# Crystals that contain calcium and their calculated mean nearest-neighbour distance and density of states near the Fermi level

The following table contains mean nearest-neighbour distance and density of states near the Fermi level for 10 crystals that contain calcium. The values were calculated with VASP 6.6.1 at the PBEsol level.

<table>
<tr><th>crystal</th><th>mean nearest-neighbour distance (Å)</th><th>DOS within 0.2 eV of the Fermi level (states/eV per atom)</th></tr>
<tr><td>SrCaZrVO6 (F-43m)</td><td>2.0939</td><td>0.32</td></tr>
<tr><td>Ca2TiReO6 (Fm-3m)</td><td>2.0952</td><td>0.40</td></tr>
<tr><td>CaCd2N2 (I4/mmm)</td><td>2.2734</td><td>0.44</td></tr>
<tr><td>CaLa2BiO6 (R-3)</td><td>2.2798</td><td>0.49</td></tr>
<tr><td>Ca2N (R-3m)</td><td>2.4047</td><td>0.30</td></tr>
<tr><td>Ca2LaPC (P4mm)</td><td>2.4695</td><td>0.11</td></tr>
<tr><td>CaZn2AsP (P2/m)</td><td>2.5037</td><td>0.25</td></tr>
<tr><td>CaMgHfGe2 (Cmmm)</td><td>2.7055</td><td>0.29</td></tr>
<tr><td>CaIn2SiGe (I4mm)</td><td>2.7651</td><td>0.42</td></tr>
<tr><td>Ca2MgPd2 (Immm)</td><td>2.8145</td><td>0.42</td></tr>
</table>

The density of states near the Fermi level ranges from 0.11 states/eV per atom for Ca2LaPC to 0.49 states/eV per atom for CaLa2BiO6. Within this set of crystals, the density of states near the Fermi level shows no evident dependence on the mean nearest-neighbour distance.